### Crystals of three elements and their calculated electron mean free path at 300 K and maximum zone-centre phonon frequency without LO shift

We computed the electron mean free path at 300 K and maximum zone-centre phonon frequency without LO shift of 13 crystals of three elements with PBEsol in the unnamed code. The values are listed below.

| crystal | structure | electron mean free path at 300 K (nm) | max. phonon at Γ, no LO shift (cm⁻¹) |
|---|---|---|---|
| TiNb2N3 | P-6m2 | 8 | 632.97 |
| Cu2SnSb | P-6m2 | 12 | 228.68 |
| CaZn3Ga | I4mm | 8 | 221.50 |
| Nb2RuMo | P4/mmm | 15 | 261.93 |
| TiTaCu | P4/nmm | 4 | 258.56 |
| TiTaMo2 | P2/m | 4 | 273.05 |
| NbWC | P4/nmm | 4 | 712.59 |
| TaNbMo2 | P2/m | 14 | 241.91 |
| MgAuSn | P6_3mc | 10 | 217.00 |
| In4NiAu | P4/mmm | 18 | 188.92 |
| PdW2B2 | Immm | 6 | 802.49 |
| InCuAg2 | I-4m2 | 16 | 175.65 |
| ZrVC2 | R-3m | 3 | 691.50 |

The longest electron mean free path at 300 K in the table belongs to In4NiAu, with 18 nm, and the shortest electron mean free path at 300 K to ZrVC2, with 3 nm. In most cases, a higher maximum zone-centre phonon frequency without LO shift goes together with a shorter electron mean free path at 300 K. A comparison of Nb2RuMo with CaZn3Ga runs against this tendency: Nb2RuMo has a higher maximum zone-centre phonon frequency without LO shift (261.93 cm⁻¹ against 221.50 cm⁻¹), and yet its electron mean free path at 300 K, 15 nm, is longer than the 8 nm of CaZn3Ga. The mean electron mean free path at 300 K is 5 nm for the 3 crystals that contain titanium and 11 nm for all other entries. The maximum zone-centre phonon frequency without LO shift hardly distinguishes Nb2RuMo (261.93 cm⁻¹) from TiTaCu (258.56 cm⁻¹), but the electron mean free path at 300 K does: 15 nm against 4 nm.